Crystals that contain selenium: calculated bulk modulus, effective electron mass and maximum zone-centre phonon frequency without LO shift

Here are the bulk modulus, effective electron mass and maximum zone-centre phonon frequency without LO shift I got for 7 crystals that contain selenium. All values were calculated in GPAW 26.7.0 with PBE+D3(BJ).

| crystal | structure | bulk modulus (GPa) | electron mass (mₑ) | max. phonon at Γ, no LO shift (cm⁻¹) |
|---|---|---|---|---|
| Sn2SeS3 | P3m1 | 36 | 0.3 | 339 |
| Ga3InSe4 | P3m1 | 30 | 0.1 | 303 |
| In4TeSe2S | P3m1 | 28 | 0.1 | 246 |
| InSe | P-6m2 | 28 | 0.1 | 222 |
| GaSe | P-6m2 | 32 | 0.1 | 310 |
| GaInTeSe | P3m1 | 27 | 0.1 | 255 |
| MoTeSe | P6_3mc | 53 | 0.5 | 322 |

- MoTeSe had the highest bulk modulus in the table (53 GPa), and GaInTeSe had the lowest bulk modulus (27 GPa).
- Crystals with a higher bulk modulus mostly had a higher maximum zone-centre phonon frequency without LO shift as well.
- One exception was InSe: its bulk modulus was higher than that of GaInTeSe (28 GPa against 27 GPa), yet its maximum zone-centre phonon frequency without LO shift was lower (222 cm⁻¹ against 255 cm⁻¹).
- For the 4 crystals that contain indium, the bulk modulus averaged 28 GPa, compared with 40 GPa for the remaining ones.